# Mean nearest-neighbour distance, surface energy and electron affinity for a set of films with (010) faces

Below are calculated values of mean nearest-neighbour distance, surface energy and electron affinity for 12 films with (010) faces. The calculations used PBE in VASP.

```
crystal          crystal structure    film  mean nearest-neighbour distance (Å)  surface energy (J/m²)  electron affinity (eV)
GeO2(010)                     Pbcn  13.5 Å                                 1.86                   1.22                   6.429
AlGaIn2N4(010)                  Cm   5.0 Å                                 1.94                   1.50                   4.575
Au2O3(010)                    Fdd2   9.7 Å                                 1.99                   1.09                   6.335
GaInN2(010)                 Pmc2_1  17.7 Å                                 2.01                   1.37                   4.691
Mg2ZnO3(010)                  C2/m   9.1 Å                                 2.05                   1.76                   3.669
BiSbO4(010)                   Cmmm  14.9 Å                                 2.07                   0.26                   4.760
Y2Sc3N5(010)                  Immm   4.7 Å                                 2.18                   0.97                   2.522
HfPbS3(010)                   Pnma   5.7 Å                                 2.47                   0.49                   4.026
AlIn4SbP4(010)                  Cm   6.3 Å                                 2.52                   0.57                   4.523
P2Te3(010)                    Pnma   5.8 Å                                 2.54                   0.21                   4.476
NaBiS2(010)                   Fdd2   8.8 Å                                 2.67                   0.24                   3.766
GeSnSb2Te5(010)                 Cm  12.4 Å                                 2.85                   0.12                   4.012
```

Crystals with a higher surface energy mostly have a smaller mean nearest-neighbour distance. The tendency has exceptions. Compare Mg2ZnO3(010) with GeO2(010). The surface energy of Mg2ZnO3(010) is higher, at 1.76 J/m² versus 1.22 J/m². Its mean nearest-neighbour distance, at 2.05 Å versus 1.86 Å, is larger all the same. Mg2ZnO3(010) has the highest surface energy in the table, at 1.76 J/m². GeSnSb2Te5(010) has the lowest, at 0.12 J/m². Split the table into the 3 crystals that contain antimony and the rest. The mean surface energy is 0.32 J/m² for the first group and 0.98 J/m² for the second.